# Data memo: density, mean nearest-neighbour distance and band gap of crystals of space group R3c

The table lists the density, mean nearest-neighbour distance and band gap of 9 crystals of space group R3c, calculated with r2SCAN in VASP 6.6.1.

```
crystal  density (g/cm³)  mean nearest-neighbour distance (Å)  band gap (eV)
AlInS3             4.054                                 2.42          2.210
CsGeF3             4.062                                 2.11          4.733
ZnSiO3             5.593                                 1.82          4.533
Ag3PO4             6.366                                 1.81          0.954
Ag3BiS3            6.547                                 2.47          1.096
Ag3AsO4            6.623                                 1.91          0.386
GaInO3             6.982                                 1.98          2.386
LuScO3             7.039                                 2.09          5.005
NaTaO3             7.066                                 2.05          3.226
```

NaTaO3 has the highest density in the table, 7.066 g/cm³, and AlInS3 the lowest, 4.054 g/cm³. For these crystals, the mean nearest-neighbour distance is not a useful indicator of the density. With a mean nearest-neighbour distance of 2.11 Å for CsGeF3 and 2.09 Å for LuScO3, the two are almost equal in mean nearest-neighbour distance. Their density, at 4.062 g/cm³ and 7.039 g/cm³, is not. The 6 crystals that contain oxygen have a mean density of 6.611 g/cm³. The others average 4.888 g/cm³.